Computed bulk modulus and mean nearest-neighbour distance for crystals that contain tungsten

Below are calculated bulk modulus and mean nearest-neighbour distance for 8 crystals that contain tungsten. The values come from LDA calculations run in the unnamed plane-wave code.

```
crystal   structure  bulk modulus (GPa)  mean nearest-neighbour distance (Å)
WMoSi4         Cmmm              232.83                               2.5739
TiWO4          Cmmm              275.46                               1.9527
WSiGe          Cmme              218.54                               2.5946
HfWO4          Cmmm              265.23                               2.0058
WMo       CsCl type              313.27                               2.7054
WSiGe2O8       C2/m              253.68                               1.8353
Zn6WO8        Fm-3m              136.21                               2.0648
WSiGe          Cmmm              219.22                               2.6113
```

WMo has the highest bulk modulus in the table (313.27 GPa), and Zn6WO8 has the lowest bulk modulus (136.21 GPa). No systematic dependence of the bulk modulus on the mean nearest-neighbour distance is apparent.